For 11 crystals of space group P-3m1, the band gaps were computed at the G0W0@PBE level with ABINIT 10.8.3. The results are collected in the table. The calculations were performed on structures previously relaxed at the PBE level. No calculation is required for the mean atomic mass, which is determined by the formula.

```
crystal   band gap (eV)  mean atomic mass (u)
KNaCl2            7.810                    33
K2NaCl3           7.858                    35
Mg2CdN2           0.758                    38
Sc2InN3           2.047                    41
MgCd2O3           1.522                    50
Sb2O3             0.511                    58
SrMg2Sb2          1.616                    76
CsAg3O2           2.710                    81
CsNaI2            5.377                   102
CsKI2             5.754                   106
CsAu3O2           3.298                   126
```

Among the crystals listed, K2NaCl3 has the largest band gap, at 7.858 eV, and Sb2O3 the smallest, at 0.511 eV. For these crystals, the band gap cannot be judged from the mean atomic mass, as no clear trend is seen. Averaged over the 3 crystals that contain potassium, the band gap is 7.141 eV. For the other crystals the average is 2.230 eV.